The entries in the table are the work function and surface energy of 11 films that contain aluminium, computed with PBEsol in GPAW.

```
crystal            crystal structure   film  work function (eV)  surface energy (J/m²)
ZnAlGa(0001)                    R-3m  6.9 Å               4.232                   0.73
Al5NiAg2(110)                   Pmm2  4.7 Å               4.471                   0.82
Al2Ga2PdGe(11-20)                R3m  8.6 Å               4.493                   0.91
Al5Co(001)                      P2/m  6.5 Å               4.170                   1.08
Al3Cu(010)                      C2/m  4.2 Å               4.439                   1.26
Al2CuAu(001)                  P2_1/m  6.3 Å               4.746                   1.58
AlCo2Si2(11-20)                P-3m1  5.8 Å               4.957                   1.87
AlCo(001)                      P2_13  4.5 Å               4.179                   2.16
AlNiRu(001)                     Cmcm  9.4 Å               4.749                   2.31
AlRu3(010)                      Immm  6.5 Å               5.012                   2.33
Li3AlGa2O6(100)                 C2/m  8.4 Å               5.240                   2.40
```

On the whole, the work function is larger where the surface energy is higher. The trend does not hold for AlCo(001) and Al2Ga2PdGe(11-20). With 2.16 J/m², AlCo(001) has the higher surface energy (against 0.91 J/m² for Al2Ga2PdGe(11-20)), but its work function is smaller: 4.179 eV against 4.493 eV. One more exception involves Al5Co(001) and ZnAlGa(0001). If we compare the two, the surface energy of Al5Co(001) is higher, 1.08 J/m² against 0.73 J/m². Its work function, however, is smaller: 4.170 eV for Al5Co(001) and 4.232 eV for ZnAlGa(0001). The work function ranges from 4.170 eV for Al5Co(001) to 5.240 eV for Li3AlGa2O6(100).